### Calculated mean nearest-neighbour distance, density and band gap for crystals that contain gallium

Calculated values of the mean nearest-neighbour distance, density and band gap are reported for 10 crystals that contain gallium. All calculations were performed with VASP at the LAK level.

| crystal | structure | mean nearest-neighbour distance (Å) | density (g/cm³) | band gap (eV) |
|---|---|---|---|---|
| Ga2TeSeS | Cc | 2.414 | 4.4 | 2.35 |
| YAl2Ga2InN6 | C2 | 1.993 | 5.1 | 2.09 |
| GaInP2 | P3m1 | 2.446 | 4.3 | 1.28 |
| AlGaIn2Sb3As | Amm2 | 2.678 | 5.0 | 0.19 |
| Ga4Sb3N | P-43m | 2.339 | 5.5 | 0.00 |
| GaC | P6_3/mmc | 2.005 | 5.2 | 0.00 |
| AlGa3In3Sb7 | R3m | 2.751 | 5.0 | 0.00 |
| LuGa3 | Cu3Au type | 2.983 | 8.5 | 0.00 |
| GaAs | rock salt | 2.703 | 6.1 | 0.00 |
| GaNi5As | P4/mmm | 2.408 | 8.3 | 0.00 |

- A broad inverse correlation between density and band gap is observed, with a higher density mostly going together with a smaller band gap.
- One counterexample is found in YAl2Ga2InN6, whose density is higher than that of AlGaIn2Sb3As (5.1 g/cm³ against 5.0 g/cm³) while its band gap is larger (2.09 eV against 0.19 eV).
- The upper end of the density range is occupied by LuGa3 (8.5 g/cm³) and the lower end by GaInP2 (4.3 g/cm³).
- Although the densities of YAl2Ga2InN6 and GaC are almost equal, at 5.1 g/cm³ and 5.2 g/cm³, their band gaps differ markedly, at 2.09 eV and 0.00 eV.